### Data for crystals with the wurtzite structure: calculated lattice parameter c and bulk modulus

We calculated the lattice parameter c and bulk modulus of 8 crystals with the wurtzite structure with vdW-DF-C09. The calculations were run in SIESTA 5.4.2, and the results are collected in the table below. The mean atomic mass listed here follows from the formula alone and is not an output of the calculations.

| crystal | mean atomic mass (u) | c (Å) | bulk modulus (GPa) |
|---|---|---|---|
| AlP | 29 | 6.39 | 82.63 |
| BN | 12 | 4.22 | 381.05 |
| InAs | 95 | 7.12 | 54.97 |
| ZnO | 41 | 5.21 | 155.38 |
| GaP | 50 | 6.38 | 78.81 |
| InP | 73 | 6.88 | 64.20 |
| InSb | 118 | 7.62 | 41.88 |
| BP | 21 | 5.33 | 164.97 |

The mean atomic mass and the bulk modulus tend to run in opposite directions here. Where the mean atomic mass is higher, the bulk modulus is mostly lower. Compare ZnO with AlP: the mean atomic mass of ZnO is higher (41 u against 29 u), while its bulk modulus is higher (155.38 GPa against 82.63 GPa). This runs against the tendency. The highest bulk modulus in the table belongs to BN (381.05 GPa). The lowest bulk modulus belongs to InSb (41.88 GPa). Consider BP 164.97 GPa, AlP 82.63 GPa, GaP 78.81 GPa, InP 64.20 GPa. Here one element moves down its group while the rest stay the same, and the bulk modulus decreases each time.